## Crystals that contain selenium: calculated density, mean nearest-neighbour distance and band gap

For 11 crystals that contain selenium we calculated the density, mean nearest-neighbour distance and band gap with rSCAN, using GPAW, and the results are collected in the table below. The mean atomic mass is not a result of the calculations but follows directly from the formula.

| crystal | structure | density (g/cm³) | mean atomic mass (u) | mean nearest-neighbour distance (Å) | band gap (eV) |
|---|---|---|---|---|---|
| Mg2SeS | P4/mmm | 3.5 | 40 | 2.67 | 2.82 |
| Zn4Se3S | P-43m | 5.1 | 66 | 2.39 | 2.03 |
| Lu2SeO2 | P-3m1 | 9.4 | 92 | 2.37 | 2.51 |
| MgSe | wurtzite | 3.3 | 52 | 2.57 | 3.30 |
| Mn2SeS | P3m1 | 3.8 | 55 | 2.47 | 0.75 |
| AlInSe2 | P4/mmm | 5.4 | 75 | 2.83 | 0.00 |
| ZnHgTeSe | R3m | 6.8 | 118 | 2.61 | 0.00 |
| SrSe | rock salt | 4.5 | 83 | 3.13 | 2.65 |
| Mg4Se3S | Pm-3m | 3.8 | 46 | 2.70 | 2.57 |
| YSe | rock salt | 5.9 | 84 | 2.88 | 0.00 |
| Hg3TeSeS | P3m1 | 7.6 | 140 | 2.66 | 0.00 |

Across the table, the mean nearest-neighbour distance ranges from 2.37 Å for Lu2SeO2 to 3.13 Å for SrSe. We see no clear connection between the density and the mean nearest-neighbour distance among these crystals.